This entry lists 7 crystals that contain oxygen together with their density and mean nearest-neighbour distance, which I obtained from rigid-ion Morse calculations in LAMMPS 22 Jul 2025. Mean atomic masses follow from the formulas and are given here only for comparison.

```
crystal      structure  density (g/cm³)  mean nearest-neighbour distance (Å)  mean atomic mass (u)
Sr7CaZr8O24      Pm-3m             5.12                                2.248                 44.18
SnO2              C2/m             5.98                                1.973                 50.24
GeSnO4            Cmmm             6.64                                1.914                 42.56
Zr2SiGeO8           Pm             5.26                                1.890                 34.26
SiGeO4          I4_1md             5.12                                1.831                 27.45
ZrSi2GeO8         Imm2             4.91                                1.827                 29.00
TiSi3O8          I-42d             1.96                                1.622                 21.68
```

The largest mean nearest-neighbour distance here belongs to Sr7CaZr8O24, at 2.248 Å. At the other end is TiSi3O8, with 1.622 Å. Where the mean atomic mass is higher, the mean nearest-neighbour distance tends to be larger too, with some exceptions. Compare SnO2 with Sr7CaZr8O24: the first has the higher mean atomic mass (50.24 u against 44.18 u) and still the smaller mean nearest-neighbour distance (1.973 Å against 2.248 Å).